Crystals of two elements and their density of states near the Fermi level and Fermi velocity

Below you will find 13 crystals of two elements. Their density of states near the Fermi level and Fermi velocity were computed with WC in FLEUR. The geometries come from an earlier relaxation with r2SCAN. The mean atomic mass in the table is not a calculated result. It follows directly from the formula.

```
crystal	structure	DOS within 0.2 eV of the Fermi level (states/eV per atom)	mean atomic mass (u)	mean Fermi velocity (×10⁵ m/s)
CuF	zinc blende	1.34	41	0.9
NbAg3	Cu3Au type	2.16	104	1.8
NiAu	R-3m	1.32	128	2.9
TiCo	CsCl type	1.06	53	3.2
TiPt	P4/nmm	1.11	121	3.2
HfAg3	Cu3Au type	1.18	126	3.3
MnCu3	Cu3Au type	0.72	61	3.4
AlRu	CsCl type	0.79	64	5.6
SnSe	CsCl type	0.51	99	6.8
ZrN	rock salt	0.33	53	10.2
Ga2Cu	CdI2 type	0.27	68	10.8
Ag3Sn	Fm-3m	0.23	111	11.4
SnP	rock salt	0.34	75	13.4
```

The Fermi velocity ranges from 0.9 ×10⁵ m/s for CuF up to 13.4 ×10⁵ m/s for SnP. Crystals with a higher Fermi velocity tend to have a lower density of states near the Fermi level, though not in every case. An example that breaks the pattern: SnP (Fermi velocity 13.4 ×10⁵ m/s, density of states near the Fermi level 0.34 states/eV per atom) and Ga2Cu (Fermi velocity 10.8 ×10⁵ m/s, density of states near the Fermi level 0.27 states/eV per atom). Although the Fermi velocity of SnP is higher, its density of states near the Fermi level is higher. The 3 crystals that contain tin have a mean Fermi velocity of 10.5 ×10⁵ m/s. For the others the mean is 4.5 ×10⁵ m/s.